**Films with (010) faces and their calculated band gap and electron affinity**

The following table summarizes the band gap and electron affinity calculated for 9 films with (010) faces, where every calculation used rev-vdW-DF2 in VASP. The geometries were taken from earlier relaxations performed with PBEsol.

```
crystal,crystal structure,film,band gap (eV),electron affinity (eV)
HfTiO4(010),P2_12_12,10.1 Å,2.828,4.172
Ba2LaSbO6(010),C2/m,12.1 Å,1.769,3.341
ScInN2(010),Pmmn,9.1 Å,1.355,3.026
Al4AsP3(010),Cm,9.8 Å,0.945,4.825
Ge3TeSeS(010),Cm,7.9 Å,0.738,4.257
Si2GeN4(010),P2_1/m,4.4 Å,0.674,5.433
CdAs(010),Pbca,7.8 Å,0.623,4.123
Y2ScGaN4(010),Cm,8.1 Å,0.591,3.103
Ge4Sn2Te3Se3(010),Cm,18.8 Å,0.336,4.310
```

Comparing the band gap with the electron affinity, we find no clear trend in this table. The band gap is largest for HfTiO4(010) (2.828 eV) and smallest for Ge4Sn2Te3Se3(010) (0.336 eV). Averaged over the 3 crystals that contain germanium, the band gap is 0.583 eV, compared with 1.352 eV for the others.